Here we look at 17 crystals that contain scandium. The table shows their effective electron mass and effective hole mass. We calculated these values with PBE, using CP2K. The crystal structures were relaxed before these calculations. This was done with another method, LDA.

| crystal | structure | electron mass (mₑ) | hole mass (mₑ) |
|---|---|---|---|
| Sc5GaN6 | P-62m | 0.45 | 0.382 |
| YSc2In2N5 | R3m | 0.36 | 0.410 |
| Sc3In2N5 | Immm | 0.30 | 0.518 |
| YSc3In2N6 | C2/m | 0.31 | 0.524 |
| Sc3GaIn2N6 | C2/m | 0.24 | 0.590 |
| Sc2CdS4 | Ama2 | 1.18 | 0.614 |
| YScGaN3 | P3m1 | 0.35 | 0.637 |
| Sc4GaN5 | R-3m | 0.30 | 0.652 |
| La2ScAlO6 | P4/mmm | 0.45 | 0.753 |
| LuScAl2O6 | I-42m | 1.16 | 1.115 |
| Sr2ScNbO6 | Amm2 | 0.94 | 1.530 |
| ScZnAlO4 | R3m | 0.43 | 1.720 |
| LaScO3 | P3m1 | 0.98 | 1.979 |
| LuY2ScTa4O16 | C2 | 1.47 | 2.025 |
| La3ScO6 | Cm | 2.23 | 2.058 |
| LaScO3 | C2/m | 1.26 | 2.217 |
| LaScAlBiO6 | R3 | 0.47 | 3.618 |

The effective electron mass is largest for La3ScO6. Its value is 2.23 mₑ. The effective electron mass is smallest for Sc3GaIn2N6. Its value is 0.24 mₑ. There is a tendency in the table. Crystals with a larger effective hole mass generally show a larger effective electron mass. It holds for most crystals, but not necessarily for all. The trend has exceptions, and Sc4GaN5 and Sc5GaN6 are one example. Sc4GaN5 has a larger effective hole mass than Sc5GaN6 (0.652 mₑ versus 0.382 mₑ). Still, the effective electron mass of Sc4GaN5 is smaller (0.30 mₑ versus 0.45 mₑ). Let us compare averages. The 7 crystals that contain nitrogen have a mean effective electron mass of 0.33 mₑ. The rest have a mean effective electron mass of 1.06 mₑ.